The following table reports calculated distance to the site's neighbours and change in volume per atom for 15 point defects in crystals that contain indium. The calculations were made with PET-OMat-S+D3(BJ), and UPET 0.3.1 was used throughout.

```
crystal,crystal structure,defect,mean distance to neighbours (Å),change in volume (%)
GaIn3O6,R3,"Ge-doped, cell of 40 atoms",1.986,-1.180
AlInO3,R3c,"Ga-doped, cell of 40 atoms",2.062,-1.106
Ga2InN3,P3m1,"O-doped, cell of 24 atoms",2.119,0.112
GaInSe2,P3m1,25% P,2.349,-4.000
InSe,P-6m2,"Si-doped, cell of 32 atoms",2.442,-1.009
InB3Sb2P2,R3m,"Cd-doped, cell of 32 atoms",2.468,-0.649
InAs,I-4m2,"P-doped, −3% biaxial strain in the (001) plane, cell of 32 atoms",2.549,-0.490
In4TeSeS2,P3m1,"As-doped, −1.5% biaxial strain in the (0001) plane, cell of 32 atoms",2.593,-0.955
AlGa2In2As5,R3m,"Cd-doped, cell of 40 atoms",2.607,0.751
GaInSbAs,R3m,14.3% Sn,2.708,1.593
GaInSeS,R3m,"Pb-doped, cell of 28 atoms",2.718,1.128
GaInS3,R3c,"Pb-doped, cell of 40 atoms",2.772,3.462
In2PBr,Pmn2_1,"Te-doped, cell of 32 atoms",2.783,2.216
In3AgP2Te2,P-4m2,"Sb-doped, cell of 32 atoms",2.814,1.166
In4Se3S,P3m1,"Br-doped, cell of 32 atoms",2.835,1.736
```

The largest distance to the site's neighbours in the table belongs to Br-doped In4Se3S (2.835 Å). The smallest is that of Ge-doped GaIn3O6 (1.986 Å). As a rule, the change in volume per atom and the distance to the site's neighbours rise together in this table, although individual crystals may depart from this.

An exception is found in O-doped Ga2InN3 and As-doped In4TeSeS2. The change in volume per atom of O-doped Ga2InN3 is larger (0.112 % against -0.955 %), but its distance to the site's neighbours, at 2.119 Å, is smaller than that of As-doped In4TeSeS2, at 2.593 Å. A further exception is found in Ga-doped AlInO3 and GaInSe2 with 25% P: Ga-doped AlInO3 has the larger change in volume per atom (-1.106 % against -4.000 %), yet its distance to the site's neighbours (2.062 Å) is smaller than that of GaInSe2 with 25% P (2.349 Å). The 4 crystals that contain sulfur have a mean distance to the site's neighbours of 2.729 Å, while the remaining crystals have a mean of 2.444 Å.